## Crystals of two elements: entropy at 298 K and elastic constant C33

The table lists 12 crystals of two elements together with their entropy at 298 K and elastic constant C33, as calculated with PBEsol in VASP.

| crystal | entropy at 298 K (J/(K·mol of atoms)) | C33 (GPa) |
|---|---|---|
| ReB2 (P6_3/mmc) | 13 | 1081 |
| TaW2 (I4/mmm) | 33 | 455 |
| HfS (WC type) | 26 | 313 |
| Si5C (P3m1) | 18 | 266 |
| Cu2Sb (P4/nmm) | 39 | 192 |
| Y2O3 (P-3m1) | 21 | 182 |
| ZnSe (wurtzite) | 36 | 124 |
| CdS (wurtzite) | 36 | 95 |
| CdSe (wurtzite) | 43 | 83 |
| Mg3Sb2 (P-3m1) | 37 | 82 |
| Na3As (P6_3/mmc) | 40 | 57 |
| Ca3Bi2 (P-3m1) | 44 | 32 |

The elastic constant C33 is highest for ReB2 and lowest for Ca3Bi2, with values of 1081 GPa and 32 GPa. On the whole, the entropy at 298 K goes down as the elastic constant C33 goes up, although some crystals may not fit the trend.

Compare Cu2Sb with CdS. The elastic constant C33 is higher for Cu2Sb (192 GPa against 95 GPa), but the entropy at 298 K of Cu2Sb is higher (39 J/(K·mol of atoms) against 36 J/(K·mol of atoms)). Likewise, TaW2 has a higher elastic constant C33 than Si5C (455 GPa and 266 GPa), while its entropy at 298 K is higher, with 33 J/(K·mol of atoms) for TaW2 and 18 J/(K·mol of atoms) for Si5C.